## Table of band gaps for crystals that contain selenium

Listed below are 15 crystals that contain selenium with their band gaps, as calculated with r2SCAN+D3(BJ) in VASP. The crystal structures had been relaxed beforehand with r2SCAN. The column of mean atomic masses was obtained from the formulas, not from the calculations.

```
crystal              mean atomic mass (u)  band gap (eV)
Sn4Se7S (C2)                        88.31          1.751
CuPbSe2 (P4/mmm)                   107.17          0.000
BiSbSe3 (R3m)                      113.53          0.316
Zn2Cd2SeS3 (R3m)                    66.34          0.967
LuAgSeS (I4_1md)                    98.47          1.233
Zn3TeSeS (Imm2)                     72.46          1.615
Cd5Te4Se (I-4)                     115.14          1.093
Cd3HgSe2S2 (Pmm2)                   94.99          0.716
Cd2Hg2TeSeS2 (Amm2)                112.09          0.000
Si3SnSe7S (P1)                      65.65          2.272
MgHgSe2 (R3m)                       95.71          0.635
RbBSe3 (P2_1/c)                     66.64          1.883
Cd3HgTeSeS2 (Amm2)                 101.06          0.236
Cd3Te2Se (C222)                    111.90          0.392
ZnAg2SiSe4 (I-4)                    78.14          1.380
```

The crystals with the larger band gap generally had the lower mean atomic mass. Not every crystal followed this tendency. Cd5Te4Se, with a band gap of 1.093 eV, had a larger band gap than Cd3HgTeSeS2 (0.236 eV), yet its mean atomic mass of 115.14 u was higher than the 101.06 u of Cd3HgTeSeS2. The 4 crystals that contain mercury had a mean band gap of 0.397 eV, the others a mean of 1.173 eV.